Calculated values of the longitudinal speed of sound and mean nearest-neighbour distance for 10 crystals that contain yttrium are summarized below. The calculations used LDA as implemented in VASP.

| crystal | longitudinal speed of sound (km/s) | mean nearest-neighbour distance (Å) |
|---|---|---|
| YAl3 (Cu3Au type) | 6.8 | 2.96 |
| YSc2GaN4 (P4/mmm) | 8.3 | 2.11 |
| Y4As2S3 (P-6m2) | 5.0 | 2.70 |
| YIn3 (Cu3Au type) | 3.8 | 3.19 |
| YH2 (fluorite) | 6.0 | 2.21 |
| YIn3N4 (Pm-3m) | 6.4 | 2.34 |
| YPb3 (Cu3Au type) | 2.7 | 3.37 |
| Y4Se3S (Pm-3m) | 5.0 | 2.80 |
| YTaSi2O8 (I-4m2) | 8.0 | 1.71 |
| La3Y (Cu3Au type) | 3.1 | 3.56 |

The largest mean nearest-neighbour distance in the table belongs to La3Y (3.56 Å), and the smallest to YTaSi2O8 (1.71 Å). Crystals with a larger mean nearest-neighbour distance tend to have a lower longitudinal speed of sound, although the trend is not strict. YAl3 runs against this trend. Its mean nearest-neighbour distance is larger than that of Y4As2S3 (2.96 Å against 2.70 Å), yet its longitudinal speed of sound is higher (6.8 km/s against 5.0 km/s).